**A table of gap between filled and empty levels and change in volume per atom for point defects in crystals that contain oxygen**

The table below lists the gap between filled and empty levels and change in volume per atom of 9 point defects in crystals that contain oxygen, all calculated with PBEsol in VASP.

```
crystal     crystal structure                      defect  gap between filled and empty levels (eV)  change in volume (%)
La2Pt2O7                Fd-3m  Bi-doped, cell of 44 atoms                                       0.7                  -0.3
Y3ScO6                     R3  Bi-doped, cell of 30 atoms                                       3.3                   1.4
ZrHfTiGeO8                 Pm                     12.5% N                                       0.3                   1.6
Zr2HfTiO8                Cmmm                      25% La                                       0.0                   4.5
SrHfTiPbO6               Pmm2                     8.33% F                                       0.0                   1.8
LiH2BrO                  Cmcm   I-doped, cell of 40 atoms                                       4.0                   2.7
SiO2                   P3_221                     5.56% N                                       0.7                   0.7
ZrHfO4                     Pc  Ti-doped, cell of 24 atoms                                       3.0                  -2.0
Ba2ZnTeO6               Fm-3m   K-doped, cell of 30 atoms                                       0.0                  -0.3
```

Averaged over the 3 crystals that contain titanium, the gap between filled and empty levels is 0.1 eV. For the remaining crystals the average is 1.9 eV. There is no obvious tendency connecting gap between filled and empty levels and change in volume per atom in this table, so one cannot be used to guess the other.